# Comparison of crystals that contain phosphorus by elastic constant C13, elastic constant C11, elastic constant C12 and shear modulus

The table lists elastic constant C13, elastic constant C11, elastic constant C12 and shear modulus for 8 crystals that contain phosphorus, calculated with rev-vdW-DF2 in VASP 6.6.1.

```
crystal  structure  C13 (GPa)  C11 (GPa)  C12 (GPa)  shear modulus (GPa)
AlSiPS        P3m1      12.42        138         30                   23
InPO3          R3m      54.97        146         42                   29
GaBP2        P-6m2       2.76        234        119                   23
B4PN3        P-6m2      -0.91        611        207                   61
GaP       P6_3/mmc       2.02        172         97                   16
GaP          P-6m2       8.64        189         84                   23
BP             R3m      -0.74        405        108                   48
B3PN2          R32      10.78        350         31                   41
```

A higher elastic constant C12 mostly comes with a lower elastic constant C13. Exceptions exist, among them InPO3 and AlSiPS. The elastic constant C12 of InPO3 is higher (42 GPa versus 30 GPa), while its elastic constant C13 is higher (54.97 GPa versus 12.42 GPa). The mean elastic constant C13 is 2.97 GPa for the 4 crystals that contain boron and 19.51 GPa for all others. The elastic constant C13 ranges from -0.91 GPa for B4PN3 to 54.97 GPa for InPO3.